The mean nearest-neighbour distance, density and band gap shown for these 10 crystals of space group Cm that contain sulfur are calculated values, obtained with r2SCAN+rVV10 in the unnamed plane-wave code.

| crystal | mean nearest-neighbour distance (Å) | density (g/cm³) | band gap (eV) |
|---|---|---|---|
| MoSeS | 2.44 | 5.899 | 0.94 |
| W2Mo2Te5Se2S | 2.58 | 8.180 | 0.81 |
| As2SeS2 | 2.39 | 4.336 | 0.76 |
| Mo4Te3S5 | 2.48 | 6.115 | 0.69 |
| LaLuTa2S8 | 2.43 | 5.567 | 0.52 |
| Sc2TeSeS | 2.68 | 4.405 | 0.48 |
| TiPdMoS6 | 2.38 | 4.443 | 0.00 |
| ZnCd2Hg3Te3S3 | 2.53 | 6.593 | 0.00 |
| TaSn2SeS5 | 2.49 | 5.177 | 0.00 |
| Nb4Te5S3 | 2.59 | 6.194 | 0.00 |

Set against each other, the band gaps and mean nearest-neighbour distances of these crystals scatter without a clear pattern. A mean band gap of 0.60 eV for the 5 crystals that contain selenium stands against 0.24 eV for all the others.